## Data for crystals that contain tin: band gaps

In the table below, 13 crystals that contain tin are listed together with their band gaps, which were calculated with HSE06@PBE using GPAW. The crystal structures had been relaxed with PBEsol before these calculations. The values of the mean atomic mass follow directly from the chemical formula and are not calculated results.

```
crystal            band gap (eV)  mean atomic mass (u)
Ge5SnTe6 (Pm)              0.428                   104
HfSnSe4 (I-4)              1.676                   102
Si2Ge3Sn (Cc)              0.910                    65
Si5Sn3 (Cm)                0.650                    62
Ge3Sn3N8 (P-6)             1.998                    49
Ba2GeSnF12 (C2/m)          7.721                    43
MoSnO5 (Pm)                2.307                    42
Mg2Zn4CdSnO8 (P1)          1.663                    42
Zr2GeSnO8 (Cmm2)           4.372                    42
HfSi3GeSnN8 (Pm)           3.123                    40
SnSiO3 (R-3)               2.414                    39
SiGeSn2O8 (Cmmm)           3.314                    39
SnCO4 (P2)                 3.465                    32
```

Crystals with a higher mean atomic mass mostly have a smaller band gap. Ba2GeSnF12 and SnSiO3 run against this tendency. Although Ba2GeSnF12 has the higher mean atomic mass (43 u, compared with 39 u for SnSiO3), its band gap of 7.721 eV is larger than the 2.414 eV of SnSiO3. Of the crystals listed, Ba2GeSnF12 has the largest band gap, at 7.721 eV, and Ge5SnTe6 the smallest, at 0.428 eV.